Calculated mean nearest-neighbour distance and formation energy for crystals of space group C2/c

Here we have 10 crystals of space group C2/c, and for each one the table lists the mean nearest-neighbour distance and formation energy, which we calculated with PET-OMAD-S in UPET 0.3.1.

| crystal | mean nearest-neighbour distance (Å) | formation energy (eV/atom) |
|---|---|---|
| ZrHf3N4 | 2.238 | -1.95 |
| Sc3Ga2InN6 | 2.164 | -1.03 |
| AlInSe2 | 2.588 | -0.65 |
| K2As4S7 | 2.399 | -0.47 |
| K3Bi2 | 3.340 | -0.34 |
| Rb3Bi2 | 3.415 | -0.32 |
| Na3Bi2 | 3.179 | -0.30 |
| TaNbW2 | 2.773 | -0.03 |
| Si5Ge3 | 2.366 | 0.01 |
| SiC | 1.768 | 0.42 |

For formation energy, the two ends are SiC at 0.42 eV/atom and ZrHf3N4 at -1.95 eV/atom. Knowing the formation energy of a crystal in this table doesn't really tell you much about its mean nearest-neighbour distance. Now follow one series down a group of the periodic table: Na3Bi2 -0.30 eV/atom, K3Bi2 -0.34 eV/atom, Rb3Bi2 -0.32 eV/atom. Here the formation energy doesn't move in one direction all the way.